**Calculated band gap, mean nearest-neighbour distance, energy above the bulk and layer spacing for sheets that contain tellurium**

The table below gives the band gap, mean nearest-neighbour distance, energy above the bulk and layer spacing of 9 sheets that contain tellurium, as calculated with LDA in CP2K 2026.2.

| crystal | form | band gap (eV) | mean nearest-neighbour distance (Å) | energy above the bulk (J/m²) | layer spacing (Å) |
|---|---|---|---|---|---|
| MoTeS | 4 layers | 0.00 | 2.504 | 0.536 | 6.4392 |
| BiSb3Te3S3 | 2 layers | 0.23 | 2.840 | 0.407 | 9.4801 |
| GaSbTe3 | 2 layers | 0.00 | 2.876 | 0.329 | 9.7469 |
| BiSbTeSe2 | 3 layers | 0.41 | 2.890 | 0.328 | 9.4409 |
| ZrTiTe4 | 2 layers | 0.00 | 2.770 | 0.325 | 6.5382 |
| Mo4Te2SeS5 | 2 layers | 0.57 | 2.444 | 0.318 | 6.4811 |
| CuTe | 4 layers | 0.00 | 2.576 | 0.208 | 7.0227 |
| SiTe2 | 3 layers | 0.00 | 2.698 | 0.200 | 6.6338 |
| Ga5InTe6 | 2 layers | 0.84 | 2.555 | 0.158 | 8.3650 |

The largest layer spacing in the table is found for GaSbTe3 (9.7469 Å), and the smallest for MoTeS (6.4392 Å). Where the layer spacing is larger, the mean nearest-neighbour distance is mostly larger too.

An exception is seen with Ga5InTe6 and ZrTiTe4: Ga5InTe6 has the larger layer spacing (8.3650 Å against 6.5382 Å), yet its mean nearest-neighbour distance (2.555 Å) is smaller than that of ZrTiTe4 (2.770 Å). The mean layer spacing is 9.5560 Å among the 3 crystals that contain antimony and 6.9133 Å among the others.